Static permittivity, mean nearest-neighbour distance and birefringence of crystals that contain rubidium

The static permittivity, mean nearest-neighbour distance and birefringence given here for 9 crystals that contain rubidium were obtained by calculation, using r2SCAN+D4 as implemented in the unnamed code.

| crystal | static relative permittivity | mean nearest-neighbour distance (Å) | birefringence, extraordinary less ordinary index |
|---|---|---|---|
| RbPF6 (R-3) | 4.3 | 1.78 | 0.012 |
| RbAsF6 (R-3) | 4.4 | 1.89 | 0.011 |
| RbZnF3 (cubic perovskite) | 7.3 | 2.22 | 0.000 |
| RbMgF3 (cubic perovskite) | 5.7 | 2.19 | 0.000 |
| RbCdF3 (cubic perovskite) | 11.6 | 2.39 | 0.000 |
| RbCl (rock salt) | 4.7 | 3.29 | 0.000 |
| Rb4Br3Cl (Im-3m) | 7.4 | 3.52 | 0.000 |
| Rb2IBrO6 (R3m) | 6.5 | 2.00 | -0.133 |
| RbBrO3 (R3m) | 5.8 | 1.94 | -0.135 |

As a general tendency, the static permittivity is higher where the mean nearest-neighbour distance is larger. Compare RbCl with Rb2IBrO6. Although RbCl has the larger mean nearest-neighbour distance (3.29 Å, against 2.00 Å for Rb2IBrO6), its static permittivity of 4.7 is lower than the 6.5 of Rb2IBrO6. The largest mean nearest-neighbour distance in the table belongs to Rb4Br3Cl, at 3.52 Å. The smallest belongs to RbPF6, at 1.78 Å.